## Table of work function and density of states near the Fermi level for films with (110) faces

For 10 films with (110) faces, the work function and density of states near the Fermi level were calculated with LDA, using Quantum ESPRESSO, and the results are collected in the following table. Before the present calculations, all structures were relaxed with r2SCAN.

<table>
<tr><th>crystal</th><th>crystal structure</th><th>film</th><th>work function (eV)</th><th>DOS within 0.2 eV of the Fermi level (states/eV per atom)</th></tr>
<tr><td>Ta(110)</td><td>bcc</td><td>13.9 Å</td><td>4.962</td><td>1.322</td></tr>
<tr><td>TiMoN(110)</td><td>I4_1md</td><td>7.4 Å</td><td>3.816</td><td>0.886</td></tr>
<tr><td>ScS(110)</td><td>rock salt</td><td>9.1 Å</td><td>3.337</td><td>0.763</td></tr>
<tr><td>RhO2(110)</td><td>rutile</td><td>12.7 Å</td><td>6.801</td><td>0.738</td></tr>
<tr><td>WAs(110)</td><td>I4_1md</td><td>7.1 Å</td><td>4.785</td><td>0.580</td></tr>
<tr><td>TiH2(110)</td><td>fluorite</td><td>13.9 Å</td><td>3.567</td><td>0.544</td></tr>
<tr><td>LaB6(110)</td><td>Pm-3m</td><td>5.8 Å</td><td>5.006</td><td>0.457</td></tr>
<tr><td>LiRh2As(110)</td><td>Heusler</td><td>10.3 Å</td><td>4.330</td><td>0.437</td></tr>
<tr><td>NiSi(110)</td><td>P2_13</td><td>9.5 Å</td><td>4.923</td><td>0.407</td></tr>
<tr><td>TiRu2Si(110)</td><td>Heusler</td><td>18.9 Å</td><td>4.684</td><td>0.257</td></tr>
</table>

Sorting the crystals by density of states near the Fermi level gives no recognizable order in the work function. Ta(110) shows the highest density of states near the Fermi level in the table (1.322 states/eV per atom), while the lowest belongs to TiRu2Si(110) (0.257 states/eV per atom).